For 9 crystals of four elements, the minimum direct gaps were calculated with G0W0@PBE, using VASP 6.6.1, and are collected in the table that follows. The geometries were not optimized anew: they had been relaxed beforehand with PBE. Unlike the other columns, the mean atomic mass is not calculated but obtained from the formula of each crystal.

```
crystal	minimum direct gap (eV)	mean atomic mass (u)
Mg2HfSiO6 (R3)	6.9	35.12
LaScAl2O6 (R32)	6.0	33.38
BaSrTi2O6 (Cm)	4.2	41.67
Ba2TiSnO6 (Fm-3m)	4.2	53.72
CdHSeCl (P6_3mc)	3.1	56.96
ScNbN2O (Cmmm)	2.5	36.38
NaLiNb2O4 (P-3m1)	2.4	34.97
Sc2BeP2S (P-6m2)	2.0	32.16
MgZnCdO3 (Imm2)	1.7	41.68
```

Of the crystals in the table, Mg2HfSiO6 has the largest minimum direct gap, at 6.9 eV, and MgZnCdO3 the smallest, at 1.7 eV. In this table, the minimum direct gap and the mean atomic mass show no clear relation to each other. It should be borne in mind that calculations of this kind do not show whether all of these crystals can be made. Some of them exist only on paper.